Computed minimum direct gap and electron affinity of films with (100) faces

Listed below are 11 films with (100) faces. For each, the minimum direct gap and electron affinity were calculated with LAK, using VASP. Before these calculations, all structures were relaxed with PBEsol.

| crystal | crystal structure | film | minimum direct gap (eV) | electron affinity (eV) |
|---|---|---|---|---|
| Al3BiAs2(100) | I-4m2 | 10.4 Å | 1.16 | 4.209 |
| Cd2Hg3Te4Se(100) | Imm2 | 4.6 Å | 1.70 | 3.570 |
| ZrO2(100) | P4_2/nmc | 5.4 Å | 3.05 | 1.977 |
| GaInS2(100) | Pmn2_1 | 5.7 Å | 1.13 | 4.910 |
| Zn5TeSeS3(100) | Imm2 | 3.9 Å | 2.21 | 2.969 |
| AlGa2SbAs2(100) | Imm2 | 8.3 Å | 1.20 | 3.883 |
| Al3Sb2P(100) | Imm2 | 4.2 Å | 2.15 | 3.591 |
| SiGeO4(100) | Pmn2_1 | 8.4 Å | 1.85 | 5.458 |
| HfO2(100) | P4_2/nmc | 8.9 Å | 3.72 | 1.742 |
| LaCuSeO(100) | P4/nmm | 4.0 Å | 1.29 | 2.748 |
| Ga2InSb2P(100) | I-4m2 | 8.5 Å | 0.54 | 4.055 |

SiGeO4(100) has the largest electron affinity, with 5.458 eV. HfO2(100) has the smallest, with 1.742 eV. Crystals with a larger minimum direct gap mostly have a smaller electron affinity. This is a tendency, and exceptions occur. Against the trend, the electron affinity of Al3Sb2P(100) is larger than that of LaCuSeO(100), at 3.591 eV against 2.748 eV. This holds although the minimum direct gap of Al3Sb2P(100) is larger, at 2.15 eV against 1.29 eV. Split the table by whether the crystals contain gallium. The 3 that do have a mean electron affinity of 4.283 eV. The others average 3.283 eV.